Calculated effective electron mass and band gap of single layers

Calculations with WC in FLEUR MaX-R8.1 gave the effective electron mass and band gap of 6 single layers, which are collected in this table. Before these calculations, all structures had been relaxed with PBEsol.

| crystal | electron mass (mₑ) | band gap (eV) |
|---|---|---|
| GaInSe2 | 0.2 | 1.617 |
| HfS2 | 0.4 | 1.092 |
| SrBiTe2F | 0.1 | 0.846 |
| SrBiS2F | 0.1 | 0.785 |
| Sc2Te2Se | 0.5 | 0.564 |
| HfSe2 | 0.3 | 0.419 |

The calculated band gap was largest for GaInSe2 (1.617 eV) and smallest for HfSe2 (0.419 eV). In this set of crystals, the band gap gave no clear indication of the effective electron mass.